# The band gaps of crystals of space group Cm

We calculated the band gaps of 13 crystals of space group Cm using r2SCAN as implemented in GPAW. The table below collects the values. The calculations started from structures that had already been relaxed with PBE. The average atomic mass came from the formula alone, not from the calculations.

| crystal | mean atomic mass (u) | band gap (eV) |
|---|---|---|
| Zr2HfGeO8 | 47 | 3.94 |
| ZrHfTiPb3O9 | 72 | 3.14 |
| Al3GaAsP3 | 40 | 1.88 |
| Zn3TeSeS | 72 | 1.50 |
| GaInS3 | 56 | 1.32 |
| Al2SbP | 52 | 1.13 |
| AlIn3As2P2 | 73 | 0.81 |
| Al2Ga5InAs8 | 70 | 0.64 |
| AlIn4As5 | 86 | 0.31 |
| NbAsI | 98 | 0.00 |
| NbAsBr | 83 | 0.00 |
| AlGa3Sb2As2 | 79 | 0.00 |
| Si3GeSn2 | 66 | 0.00 |

ZrHfTiPb3O9 and AlIn3As2P2 had nearly the same mean atomic mass, 72 u and 73 u, but clearly different band gaps: 3.14 eV and 0.81 eV. Crystals with a higher mean atomic mass mostly had a smaller band gap.

The tendency did not hold for ZrHfTiPb3O9 and Al2SbP. Although ZrHfTiPb3O9 had the higher mean atomic mass, 72 u against 52 u, its band gap was larger (3.14 eV against 1.13 eV). The 7 crystals that contain arsenic had a mean band gap of 0.52 eV, the rest one of 1.84 eV.